**Computed Poisson's ratio, Young's modulus and transverse speed of sound across crystals of space group P1**

Here we collect 11 crystals of space group P1 and their Poisson's ratio, Young's modulus and transverse speed of sound. Every value was calculated with PET-MAD-S 1.6, using UPET.

| crystal | Poisson's ratio | Young's modulus (GPa) | transverse speed of sound (km/s) |
|---|---|---|---|
| Zn2CdHg3Te6 | 0.327 | 43.4 | 1.55 |
| ZnCdHgTe3 | 0.325 | 43.4 | 1.60 |
| Cu3SbS4 | 0.371 | 45.7 | 1.86 |
| AlInCu2SeS3 | 0.333 | 71.3 | 2.44 |
| AlGaCu2SeS3 | 0.315 | 83.7 | 2.72 |
| CuAsN2 | 0.321 | 126.1 | 2.84 |
| Ta2NbW3C5 | 0.293 | 374.9 | 3.19 |
| TaNb3As3P | 0.259 | 229.8 | 3.24 |
| Al2GaAs2P | 0.250 | 105.0 | 3.32 |
| Zn4SiGeSn2N8 | 0.276 | 223.0 | 3.78 |
| Sc4AlGa2BN8 | 0.201 | 217.3 | 4.48 |

- The highest transverse speed of sound in the table belongs to Sc4AlGa2BN8 (4.48 km/s), the lowest transverse speed of sound to Zn2CdHg3Te6 (1.55 km/s).
- There is a rough trend that the Poisson's ratio is lower where the transverse speed of sound is higher.
- Cu3SbS4 and Zn2CdHg3Te6 do not follow this. The transverse speed of sound of Cu3SbS4 is higher (1.86 km/s versus 1.55 km/s), but its Poisson's ratio of 0.371 is higher than the 0.327 of Zn2CdHg3Te6.
- Averaged over the 3 crystals that contain nitrogen, the transverse speed of sound is 3.70 km/s. For the rest it is 2.49 km/s.